Computed density of states near the Fermi level and lattice parameter a, crystals of space group Pmn2_1 that contain germanium

I ran LDA calculations in GPAW for 11 crystals of space group Pmn2_1 that contain germanium and collected their density of states near the Fermi level and lattice parameter a in the table below.

<table>
<tr><th>crystal</th><th>DOS within 0.2 eV of the Fermi level (states/eV per atom)</th><th>a (Å)</th></tr>
<tr><td>GePb2C</td><td>0.1</td><td>3.974</td></tr>
<tr><td>GeSn2C</td><td>0.1</td><td>3.843</td></tr>
<tr><td>PtIrGe2</td><td>0.1</td><td>3.646</td></tr>
<tr><td>Pt2SiGe</td><td>0.2</td><td>3.606</td></tr>
<tr><td>NiIrSiGe</td><td>0.2</td><td>3.484</td></tr>
<tr><td>NiPtSiGe</td><td>0.3</td><td>3.472</td></tr>
<tr><td>CoPtSiGe</td><td>0.2</td><td>3.458</td></tr>
<tr><td>Si2GeC</td><td>0.1</td><td>3.363</td></tr>
<tr><td>NiPdSiGe</td><td>0.3</td><td>3.361</td></tr>
<tr><td>CoPdSiGe</td><td>0.3</td><td>3.305</td></tr>
<tr><td>CoIrSiGe</td><td>0.7</td><td>3.257</td></tr>
</table>

As a rule in this table, a larger lattice parameter a goes together with a lower density of states near the Fermi level. I note Pt2SiGe against Si2GeC as an exception: the lattice parameter a is 3.606 Å vs. 3.363 Å, so the lattice parameter a of Pt2SiGe is larger, while its density of states near the Fermi level, 0.2 states/eV per atom, is higher than the 0.1 states/eV per atom I get for Si2GeC.